Calculations with the unnamed plane-wave code at the r2SCAN+rVV10+SOC level have now been completed for 6 crystals of space group R3m, and the table gives their lattice parameter a, minimum direct gap and density. The mean atomic mass is not a calculated result but follows from the formula.

```json
[
  {"crystal": "MoSe2", "a (Å)": 3.31, "minimum direct gap (eV)": 1.456, "density (g/cm³)": 6.8, "mean atomic mass (u)": 85},
  {"crystal": "Zn4PbSe5", "a (Å)": 4.02, "minimum direct gap (eV)": 1.234, "density (g/cm³)": 5.8, "mean atomic mass (u)": 86},
  {"crystal": "Cd2TeSe", "a (Å)": 4.46, "minimum direct gap (eV)": 0.374, "density (g/cm³)": 5.7, "mean atomic mass (u)": 108},
  {"crystal": "Zn4PbTe5", "a (Å)": 4.33, "minimum direct gap (eV)": 1.085, "density (g/cm³)": 5.9, "mean atomic mass (u)": 111},
  {"crystal": "MoTe2", "a (Å)": 3.55, "minimum direct gap (eV)": 1.012, "density (g/cm³)": 7.5, "mean atomic mass (u)": 117},
  {"crystal": "ZnPbTeSe", "a (Å)": 4.25, "minimum direct gap (eV)": 0.898, "density (g/cm³)": 6.3, "mean atomic mass (u)": 120}
]
```

As a rule, a higher density goes along with a smaller lattice parameter a in this table. For Zn4PbTe5 and Zn4PbSe5, things go the other way: Zn4PbTe5 leads in density with 5.9 g/cm³ against 5.8 g/cm³, but its lattice parameter a is larger, at 4.33 Å compared with 4.02 Å. At 7.5 g/cm³, the density of MoTe2 is the highest in the set, while Cd2TeSe comes lowest with 5.7 g/cm³.